## Calculated densities of states near the Fermi level of crystals that contain tungsten

The table below lists the densities of states near the Fermi level of 12 crystals that contain tungsten, calculated with PW91 in SIESTA. The crystal structures were relaxed with PBEsol before these calculations. Unlike the other columns, the mean atomic mass follows from the formula alone and was not calculated.

\begin{tabular}{lrrr}
\hline
crystal & structure & mean atomic mass (u) & DOS within 0.2 eV of the Fermi level (states/eV per atom) \\
\hline
Nb2WMo2 & C2/m & 112.3 & 0.54 \\
WP2 & C2/m & 81.9 & 0.27 \\
WMoSi3Ge & P4mm & 72.8 & 0.12 \\
NbWMoSi6 & Fmm2 & 60.1 & 0.28 \\
Ta2W3 & Fmmm & 182.7 & 0.54 \\
Ru3W & P6\_3/mmc & 121.8 & 1.02 \\
HfWC & P3m1 & 124.8 & 0.35 \\
TiWO5 & Amm2 & 44.5 & 0.09 \\
Rh3W & P6\_3/mmc & 123.1 & 0.75 \\
WSiC2 & P3m1 & 59.0 & 0.38 \\
TaW2MoN4 & P3m1 & 87.6 & 0.71 \\
WMoO5 & Amm2 & 51.4 & 0.29 \\
\hline
\end{tabular}

At 1.02 states/eV per atom, the density of states near the Fermi level of Ru3W is the highest in the table, while TiWO5 has the lowest, 0.09 states/eV per atom. Where the mean atomic mass is higher, the density of states near the Fermi level is in most cases higher too.

For HfWC and TaW2MoN4, the tendency is reversed. Although HfWC has the higher mean atomic mass (124.8 u against 87.6 u), its density of states near the Fermi level of 0.35 states/eV per atom is lower than that of TaW2MoN4, 0.71 states/eV per atom. Although the mean atomic mass of HfWC (124.8 u) is close to that of Rh3W (123.1 u), their density of states near the Fermi level differs clearly, at 0.35 states/eV per atom and 0.75 states/eV per atom.